### Bulk modulus and electronic permittivity across a set of crystals that contain oxygen

This section looks at 11 crystals that contain oxygen. For each of them, the bulk modulus and electronic permittivity were calculated with PBEsol, using VASP.

| crystal | bulk modulus (GPa) | electronic relative permittivity |
|---|---|---|
| YV2InO8 (I-4) | 157.03 | 5.52 |
| Sc2AlBiO6 (R3) | 162.51 | 5.49 |
| CaZnO2 (C2/m) | 125.56 | 4.51 |
| ScGaO3 (C2/m) | 152.82 | 4.18 |
| InAsO3 (R3m) | 83.00 | 3.84 |
| MgZnO2 (Pmn2_1) | 133.03 | 3.76 |
| CsCdP3O6 (R3) | 40.00 | 3.46 |
| B3SbO6 (C2) | 50.85 | 3.46 |
| MgTaVO6 (Amm2) | 62.61 | 3.34 |
| NaSbO3 (R-3) | 78.23 | 3.31 |
| K3Mo2ClO7 (P6_3/mmc) | 27.90 | 2.97 |

- On the whole, the electronic permittivity tends to be higher where the bulk modulus is higher.
- NaSbO3 departs from this tendency: its bulk modulus is higher than that of CsCdP3O6 (78.23 GPa against 40.00 GPa), yet its electronic permittivity is lower (3.31 against 3.46).
- Among these crystals, the electronic permittivity is highest for YV2InO8 (5.52) and lowest for K3Mo2ClO7 (2.97).